**Comparison of crystals of space group I4/mmm that contain sulfur by minimum direct gap, mean nearest-neighbour distance and formation energy**

We calculated the minimum direct gap, mean nearest-neighbour distance and formation energy of 10 crystals of space group I4/mmm that contain sulfur with PBEsol in the unnamed code and list the results below.

```
crystal,minimum direct gap (eV),mean nearest-neighbour distance (Å),formation energy (eV/atom)
Pb3Te2S,0.181,3.0333,-0.388
Pb3SeS2,0.152,2.9461,-0.548
Zr2Pb3S7,0.977,2.5995,-0.880
Hf2Pb3S7,1.159,2.5894,-0.888
Mg3Zn2S5,1.297,2.5415,-1.111
BaCu2S2,0.356,2.5328,-1.011
SrCu2S2,0.996,2.5115,-0.965
Th2SN2,1.857,2.5099,-1.949
CaCu2S2,0.975,2.4920,-0.907
Sr2ZnCu2S2O2,1.141,2.2916,-1.521
```

Among these crystals, the mean nearest-neighbour distance is largest for Pb3Te2S (3.0333 Å) and smallest for Sr2ZnCu2S2O2 (2.2916 Å). Crystals with a larger mean nearest-neighbour distance tend to have a higher formation energy as well. Compared with CaCu2S2, Mg3Zn2S5 has a larger mean nearest-neighbour distance (2.5415 Å against 2.4920 Å) but a lower formation energy (-1.111 eV/atom against -0.907 eV/atom), contrary to the trend. The mean nearest-neighbour distance is 2.5115 Å for SrCu2S2 and 2.5099 Å for Th2SN2, nearly equal, whereas the formation energy is clearly different at -0.965 eV/atom and -1.949 eV/atom respectively. The mean nearest-neighbour distance increases steadily down the group in CaCu2S2 2.4920 Å, SrCu2S2 2.5115 Å, BaCu2S2 2.5328 Å.